For 8 crystals of three elements, the table gives the Poisson's ratio, Debye temperature and minimum direct gap as PBEsol calculations in VASP 6.6.1 yield them.

```
crystal         structure  Poisson's ratio  elastic Debye temperature (K)  minimum direct gap (eV)
Li3PO4              I-42m           0.2609                            655                      6.5
CaCdF4             P4/mmm           0.3365                            387                      4.3
CsSrF3   cubic perovskite           0.2927                            266                      6.3
PdPtSe4            P2_1/c           0.3786                            229                      0.5
Mg2PCl              P-6m2           0.3368                            349                      1.2
Si4SnC5             I-4m2           0.1938                            881                      1.1
ZrSi4C5               I-4           0.2884                            747                      1.9
TeSeO6                R-3           0.1241                            649                      1.1
```

The table shows a tendency for the Poisson's ratio to decrease as the Debye temperature increases. One exception involves ZrSi4C5 and TeSeO6. Although ZrSi4C5 has the higher Debye temperature, with 747 K against 649 K, its Poisson's ratio of 0.2884 is higher than that of TeSeO6, 0.1241. At the top of the range in Poisson's ratio stands PdPtSe4 with 0.3786. At the bottom stands TeSeO6 with 0.1241. For Li3PO4 the Debye temperature is 655 K and for TeSeO6 it is 649 K, almost the same, but the Poisson's ratio reaches 0.2609 and 0.1241 respectively.